Maximum atomic spin moment and density of states near the Fermi level of films with (010) faces

For 9 films with (010) faces, maximum atomic spin moment and density of states near the Fermi level were calculated with PBE, using the unnamed plane-wave code. The results are collected below.

| crystal | crystal structure | film | max. spin moment of an atom (μB) | DOS within 0.2 eV of the Fermi level (states/eV per atom) |
|---|---|---|---|---|
| TiVO4(010) | Cmmm | 13.1 Å | 0.843 | 0.370 |
| FeB(010) | Pnma | 5.9 Å | 1.598 | 0.944 |
| VFeB2(010) | Amm2 | 4.5 Å | 1.891 | 1.035 |
| CoNi2Pd(010) | C2/m | 5.2 Å | 2.042 | 1.452 |
| Fe3Se4(010) | C2/m | 6.8 Å | 2.063 | 0.690 |
| Fe3Co(010) | Cmmm | 4.0 Å | 2.737 | 1.004 |
| Fe3Ni2(010) | Fmmm | 7.6 Å | 2.852 | 1.014 |
| FeNi(010) | Cmmm | 16.1 Å | 2.934 | 0.811 |
| CaEuSb4(010) | – | 9 Å, Eu at the surface | 6.772 | 0.688 |

Compared crystal by crystal, density of states near the Fermi level and maximum atomic spin moment follow no recognizable pattern.